Maximum shift of a host atom, maximum gap near the Fermi level and outward shift of the neighbours across point defects in crystals that contain lead

Calculations with r2SCAN in VASP 6.6.1 supplied the maximum shift of a host atom, maximum gap near the Fermi level and outward shift of the neighbours for the 10 point defects in crystals that contain lead listed here.

| crystal | crystal structure | defect | max. shift of a host atom (Å) | max. gap near the Fermi level (eV) | mean outward shift of neighbours (Å) |
|---|---|---|---|---|---|
| Ge4PbO9 | C2 | O vacancy (site 5 of 5), cell of 27 atoms | 0.27 | 2.907 | -0.27 |
| Pb3TeSe2 | P2/m | Se vacancy (site 3 of 3), cell of 23 atoms | 0.12 | 0.526 | -0.10 |
| PbS | rock salt | Pb vacancy, cell of 31 atoms | 0.08 | 0.667 | 0.06 |
| NbAlPb2O6 | P4/mmm | Pb-on-Al antisite, cell of 40 atoms | 0.17 | 1.568 | 0.15 |
| ZrTi2Pb3O9 | Pm | Zr-on-Ti antisite (5-fold site), cell of 30 atoms | 0.12 | 2.650 | 0.10 |
| Ge2PbTe2Se | P3m1 | Te vacancy (6-fold site), cell of 23 atoms | 1.15 | 0.678 | -0.20 |
| MgPb3Se4 | R-3m | Pb vacancy (site 2 of 2), cell of 31 atoms | 0.11 | 0.762 | 0.04 |
| Pb2SeS | P4/mmm | S vacancy, cell of 31 atoms | 0.38 | 0.286 | -0.11 |
| SnPb4Te3Se2 | R3m | Te vacancy (site 3 of 3), cell of 29 atoms | 0.53 | 0.699 | -0.16 |
| ZrTiPb2O6 | Pmm2 | O vacancy (next to 2 Ti), cell of 29 atoms | 0.25 | 1.489 | 0.20 |

In this table, the maximum gap near the Fermi level and the outward shift of the neighbours show no clear relation to each other. Averaged over the 4 crystals that contain oxygen, the maximum gap near the Fermi level is 2.154 eV. For the remainder, the average is 0.603 eV.